## Calculated density and formation energy for crystals that contain antimony

The table summarizes the density and formation energy computed for 18 crystals that contain antimony, using the PET-OMat-S method as implemented in UPET 0.3.1.

```json
[
  {"crystal": "Al4Sb3P (R3m)", "density (g/cm³)": 3.77, "formation energy (eV/atom)": -0.207},
  {"crystal": "Al8Sb3As4N (P3m1)", "density (g/cm³)": 3.85, "formation energy (eV/atom)": -0.245},
  {"crystal": "MgGeSb2 (Pna2_1)", "density (g/cm³)": 4.34, "formation energy (eV/atom)": -0.057},
  {"crystal": "Al5In3Sb4As2P2 (Cm)", "density (g/cm³)": 4.37, "formation energy (eV/atom)": -0.228},
  {"crystal": "Al2GaSb3 (P3m1)", "density (g/cm³)": 4.49, "formation energy (eV/atom)": -0.144},
  {"crystal": "ZnSbS (Pnma)", "density (g/cm³)": 4.63, "formation energy (eV/atom)": -0.270},
  {"crystal": "Ga4SbAsP2 (Cm)", "density (g/cm³)": 4.71, "formation energy (eV/atom)": -0.291},
  {"crystal": "Al3GaIn2Sb5As (Cm)", "density (g/cm³)": 4.75, "formation energy (eV/atom)": -0.155},
  {"crystal": "AlIn2SbAs4 (P3m1)", "density (g/cm³)": 4.82, "formation energy (eV/atom)": -0.088},
  {"crystal": "LiSbSe2 (I4_1/amd)", "density (g/cm³)": 5.10, "formation energy (eV/atom)": -0.624},
  {"crystal": "Ga2SbAs (P-4m2)", "density (g/cm³)": 5.19, "formation energy (eV/atom)": -0.210},
  {"crystal": "Ga4InSb5 (Cm)", "density (g/cm³)": 5.32, "formation energy (eV/atom)": -0.128},
  {"crystal": "Ge4BiSb3Te10 (Pm)", "density (g/cm³)": 6.02, "formation energy (eV/atom)": -0.089},
  {"crystal": "Ga2InSbN2 (I-4m2)", "density (g/cm³)": 6.06, "formation energy (eV/atom)": 0.089},
  {"crystal": "Ca3AgAu2Sb2P (Pm)", "density (g/cm³)": 7.08, "formation energy (eV/atom)": -0.745},
  {"crystal": "AgSnSb3 (Cm)", "density (g/cm³)": 7.63, "formation energy (eV/atom)": 0.177},
  {"crystal": "Ru2Sb2TeS (P2_1)", "density (g/cm³)": 8.07, "formation energy (eV/atom)": -0.332},
  {"crystal": "Ni3Pt3Sb2 (P-4m2)", "density (g/cm³)": 13.78, "formation energy (eV/atom)": -0.150}
]
```

- The upper end of the density range is occupied by Ni3Pt3Sb2 (13.78 g/cm³) and the lower end by Al4Sb3P (3.77 g/cm³).
- No clear relation between formation energy and density is apparent in this set.
- The mean density is 4.34 g/cm³ for the 6 members that contain aluminium and 6.49 g/cm³ for the remainder of the set.